### Sheets that contain bismuth: ionisation energy and minimum direct gap

For 7 sheets that contain bismuth, the table gives the ionisation energy and minimum direct gap as calculated with PBE+D3 in CP2K 2026.2. We take the structures from an earlier relaxation with PBE+D3(BJ).

```
crystal               form  ionisation energy (eV)  minimum direct gap (eV)
BiSb3Te6      single layer                   5.019                    0.961
CaBiS2F       single layer                   4.927                    0.722
Bi2Sb4Te3Se6      2 layers                   5.196                    0.535
CdBiClO2      single layer                   6.861                    3.189
Bi2Te3        single layer                   5.248                    1.300
BiIO              3 layers                   6.282                    1.954
Bi4Te5Se      single layer                   5.240                    1.264
```

Crystals with a higher ionisation energy mostly have a larger minimum direct gap as well. Compare Bi2Sb4Te3Se6 with BiSb3Te6: Bi2Sb4Te3Se6 has the higher ionisation energy, 5.196 eV against 5.019 eV, while its minimum direct gap of 0.535 eV is smaller than the 0.961 eV of BiSb3Te6.

The minimum direct gap ranges from 0.535 eV for Bi2Sb4Te3Se6 to 3.189 eV for CdBiClO2. On average, the minimum direct gap comes to 1.015 eV for the 4 crystals that contain tellurium and to 1.955 eV for the rest.